The table lists the outward shift of the neighbours and maximum atomic spin moment of 6 point defects in crystals that contain copper, calculated with r2SCAN in VASP 6.6.1.

| crystal | crystal structure | defect | mean outward shift of neighbours (Å) | max. spin moment of an atom (μB) |
|---|---|---|---|---|
| CuAgPO4 | P2_1/c | Ag-on-P antisite, cell of 28 atoms | 0.440 | 0.01 |
| TaCu3Se4 | P-43m | Ta vacancy, cell of 31 atoms | -0.143 | 0.12 |
| AlCoCu | P3m1 | Co-on-Al antisite, cell of 27 atoms | -0.027 | 1.62 |
| Al3CoCuIr | P4mm | Co-on-Al antisite (next to 6 Al, 4 Co and 4 Ir), cell of 24 atoms | -0.005 | 2.04 |
| CrCuS2 | R3m | Cu-on-Cr antisite, cell of 28 atoms | 0.026 | 3.02 |
| Cr4AlCuSe8 | F-43m | Cr vacancy, cell of 27 atoms | 0.031 | 3.14 |

Across these crystals, the maximum atomic spin moment does not follow the outward shift of the neighbours in any clear way.